# Calculated change in volume per atom, distance to the site's neighbours and density of states near the Fermi level for point defects in crystals that contain tungsten

The change in volume per atom, distance to the site's neighbours and density of states near the Fermi level in the following table were computed in VASP with LDA, for 8 point defects in crystals that contain tungsten.

| crystal | crystal structure | defect | change in volume (%) | mean distance to neighbours (Å) | DOS within 0.4 eV of the Fermi level (states/eV per atom) |
|---|---|---|---|---|---|
| W | bcc | 6.25% Mo | −0.2 | 2.7178 | 0.50 |
| WSi2 | I4/mmm | 25% Cr | 0.5 | 2.6088 | 0.64 |
| W2Si3Ge | I4_1md | Ga-doped, cell of 24 atoms | 0.6 | 2.6500 | 0.19 |
| WSiGe | I4mm | 20% Ta | 1.3 | 2.6709 | 0.24 |
| AlW3C2 | P6_3/mmc | 25% In | 1.4 | 2.9966 | 0.60 |
| ZrTiW2Si4 | Pmm2 | Bi-doped, cell of 32 atoms | 2.7 | 2.9373 | 0.59 |
| W2B | I4/mcm | Ga-doped, cell of 24 atoms | 2.9 | 2.4609 | 0.56 |
| WMoN2 | P3m1 | 25% Sn | 6.5 | 2.6358 | 0.31 |

The distance to the site's neighbours does not follow the density of states near the Fermi level in any obvious pattern here.